## Table of densities of states near the Fermi level for crystals that contain tungsten

Here we collect the densities of states near the Fermi level of 16 crystals that contain tungsten. The values come from calculations with PBEsol, run in SIESTA. All structures were first relaxed with r2SCAN. The calculations here used those structures. The mean atomic mass is set by the formula of each crystal. The calculations do not affect it.

| crystal | structure | mean atomic mass (u) | DOS within 0.2 eV of the Fermi level (states/eV per atom) |
|---|---|---|---|
| MgW2O6 | P-31m | 54 | 0.72 |
| ZrTiW2C4 | C2/m | 69 | 0.31 |
| WMoSi2Ge2 | Cm | 80 | 0.14 |
| TaWMo2P4 | Amm2 | 85 | 0.47 |
| ZrTiW2N2 | Amm2 | 89 | 0.67 |
| W4MoC5 | Cm | 89 | 0.16 |
| ZrTa2WSi4 | Pmm2 | 94 | 0.41 |
| NbWSiGe | Pmm2 | 94 | 0.52 |
| ZrNbW2N2 | Amm2 | 97 | 0.61 |
| HfTiWC | P-6m2 | 106 | 0.88 |
| W3Mo5 | Im-3m | 129 | 0.56 |
| Ta2NbRu4W | P4mm | 130 | 0.91 |
| Ta3WMo2 | Amm2 | 153 | 0.67 |
| GaW3 | Pm-3n | 155 | 0.39 |
| CuPt2W | P4/mmm | 159 | 0.44 |
| NbW4 | I4/mmm | 166 | 0.34 |

In this set, the density of states near the Fermi level does not follow the mean atomic mass in any clear way. The density of states near the Fermi level ranges from 0.14 states/eV per atom for WMoSi2Ge2 to 0.91 states/eV per atom for Ta2NbRu4W. These calculations do not show whether all of these crystals can be made. Some exist only on paper.